## The density of states near the Fermi level, change in volume per atom and distance to the site's neighbours of point defects in crystals that contain niobium

The table below lists the density of states near the Fermi level, change in volume per atom and distance to the site's neighbours of 16 point defects in crystals that contain niobium, all calculated with PBEsol in VASP 6.6.1.

```
crystal,crystal structure,defect,DOS within 0.4 eV of the Fermi level (states/eV per atom),change in volume (%),mean distance to neighbours (Å)
NbCo2,R-3m,"25% Ni, +0.5% biaxial strain in the (111) plane",1.493,0.526,2.353
Nb3B2,P4/mbm,"W-doped, cell of 30 atoms",0.302,-0.592,2.426
NbAlWC,P6_3mc,"Pb-doped, cell of 32 atoms",0.491,1.769,2.973
Nb3Al,Pm-3n,25% Mg,1.265,1.429,2.945
TaNbC2,R-3m,"Zr-doped, cell of 28 atoms",0.325,0.976,2.271
NbMo,Cmm2,8.33% W,0.666,-0.432,2.751
NbSi2,P6_222,11.1% V,0.343,-1.367,2.640
TaNb4N5,P-6m2,"C-doped, cell of 40 atoms",0.166,0.196,2.213
NbWSi3C5,P3m1,"V-doped, cell of 40 atoms",0.318,-1.083,1.967
HfTaNb2C4,P4/mmm,"Sn-doped, cell of 32 atoms",0.312,1.281,2.291
TaNbCo4,F-43m,"Ti-doped, cell of 24 atoms",1.449,-0.475,2.768
Ta2NbN3,P-6,"Zr-doped, cell of 36 atoms",0.097,0.471,2.098
NbAl2Co,P4/mmm,12.5% Hf,0.767,0.837,2.738
TaNbN2,Pmm2,25% C,0.339,1.248,2.223
TaNbP2,Pmm2,"Mo-doped, cell of 32 atoms",0.216,-0.557,2.490
TiNbAl3Co3,R-3m,"Ni-doped, cell of 32 atoms",0.738,0.252,2.667
```

A higher density of states near the Fermi level mostly goes with a larger distance to the site's neighbours here, although the trend is not strict. Not every crystal fits, though. NbCo2 with 25% Ni has a higher density of states near the Fermi level than Pb-doped NbAlWC (1.493 states/eV per atom against 0.491 states/eV per atom), yet a smaller distance to the site's neighbours (2.353 Å against 2.973 Å). Of all the crystals in the table, Pb-doped NbAlWC has the largest distance to the site's neighbours at 2.973 Å, while V-doped NbWSi3C5 has the smallest distance to the site's neighbours at 1.967 Å.